The table lists the band gap and density of 6 crystals of space group P3m1. All values were calculated with r2SCAN in the unnamed code.

```
crystal     band gap (eV)  density (g/cm³)
Sc4InBP6            0.182              3.0
LaAlO3              2.792              5.2
YAuS2               0.285              6.0
Hf2Si4Ge5C          0.000              6.2
GePb3C2             0.000              8.7
Nb2WCN2             0.000             10.5
```

The 3 crystals that contain carbon have a mean band gap of 0.000 eV. The others have a mean of 1.086 eV. Crystals with a higher density mostly have a smaller band gap. LaAlO3 and Sc4InBP6 go against this trend. LaAlO3 has the higher density of the two, 5.2 g/cm³ against 3.0 g/cm³. Yet its band gap is larger: 2.792 eV against 0.182 eV.